## Values of maximum atomic spin moment and band gap for crystals that contain ruthenium

The maximum atomic spin moment and band gap shown here for 7 crystals that contain ruthenium come from SCAN calculations run in VASP. These calculations start from structures that were relaxed with HSE06 beforehand. The mean atomic mass isn't a calculated result. It follows directly from the formula. Some of these crystals exist only on paper, and calculations of this kind can't say whether all of them can be made.

| crystal | structure | mean atomic mass (u) | max. spin moment of an atom (μB) | band gap (eV) |
|---|---|---|---|---|
| Ba2TlRuO6 | Fm-3m | 68 | 0.00 | 0.0 |
| Ba2AlRuO6 | Fm-3m | 50 | 0.00 | 0.0 |
| Ba2RuBO6 | Fm-3m | 48 | 0.00 | 0.0 |
| BaCaRuBO6 | F-43m | 39 | 1.78 | 0.3 |
| BaCaAlRuO6 | F-43m | 40 | 1.91 | 0.6 |
| BaCaGaRuO6 | F-43m | 44 | 1.94 | 0.8 |
| BaCaInRuO6 | F-43m | 49 | 2.00 | 1.1 |

For the 4 crystals that contain calcium, the mean maximum atomic spin moment comes to 1.91 μB. The remaining crystals average 0.00 μB.